### Calculated formation energy, bulk modulus and maximum zone-centre phonon frequency without LO shift for crystals of space group Cm

Calculations with PET-OMat-S in UPET 0.3.1 supplied the formation energy, bulk modulus and maximum zone-centre phonon frequency without LO shift for the 10 crystals of space group Cm listed here. The mean atomic mass in the table is not a result of the calculations. It follows directly from the chemical formula.

```
crystal     formation energy (eV/atom)  mean atomic mass (u)  bulk modulus (GPa)  max. phonon at Γ, no LO shift (cm⁻¹)
Mg5SeS4                         -1.383                  32.9                  52                                359.23
ScAl2Ga3N6                      -0.988                  32.7                 167                                738.48
Hf2Pt2SeS7                      -0.891                  87.5                  42                                353.77
Pt3Ir5Si8                       -0.725                 110.7                 197                                443.57
AlB3AsN3                        -0.523                  22.0                 144                               1359.56
CoNi2PdSi8                      -0.349                  42.3                 145                                391.03
AlGa2As2N                       -0.349                  55.0                  81                                646.23
Al4Co3                          -0.338                  40.7                 117                                385.65
SiGe11                           0.006                  68.9                  58                                367.37
GeSn2C                           0.572                  80.5                  66                                514.75
```

A higher bulk modulus usually goes along with a higher maximum zone-centre phonon frequency without LO shift, although the pattern is not strict. The tendency does not hold everywhere. For Pt3Ir5Si8, the bulk modulus is 197 GPa, above the 144 GPa of AlB3AsN3, but the maximum zone-centre phonon frequency without LO shift of Pt3Ir5Si8, 443.57 cm⁻¹, is lower than that of AlB3AsN3, 1359.56 cm⁻¹. The spread in bulk modulus is bounded by Hf2Pt2SeS7, at 42 GPa, and Pt3Ir5Si8, at 197 GPa.